The effective hole mass and band gap reported here for 6 crystals that contain arsenic are calculated values. They were obtained with VASP, using MGGAC. Prior to these calculations, all structures had been relaxed with r2SCAN. The mean atomic mass depends only on the chemical formula and is therefore not a result of the calculations.

| crystal | hole mass (mₑ) | mean atomic mass (u) | band gap (eV) |
|---|---|---|---|
| In3AsP2 (Imm2) | 0.21 | 80.22 | 1.47 |
| ZnSiSbAs (I2_12_12_1) | 0.24 | 72.54 | 1.25 |
| Zn2Si2SbAs3 (C2) | 0.25 | 66.68 | 1.56 |
| Al2Ga2InAs5 (Imm2) | 0.30 | 68.28 | 2.06 |
| ZnAlAsS (R3m) | 0.37 | 49.84 | 2.49 |
| Al3AsP2 (Imm2) | 0.43 | 36.30 | 2.29 |

The effective hole mass is largest for Al3AsP2 (0.43 mₑ) and smallest for In3AsP2 (0.21 mₑ). In general, a higher mean atomic mass is accompanied by a smaller effective hole mass.

This trend is not followed by Al2Ga2InAs5 and Zn2Si2SbAs3. For Al2Ga2InAs5, the mean atomic mass is 68.28 u and the effective hole mass is 0.30 mₑ, while for Zn2Si2SbAs3 they are 66.68 u and 0.25 mₑ. Thus the mean atomic mass of Al2Ga2InAs5 is higher, but its effective hole mass is larger. The mean effective hole mass amounts to 0.37 mₑ for the 3 crystals that contain aluminium and to 0.23 mₑ for all other crystals in the table.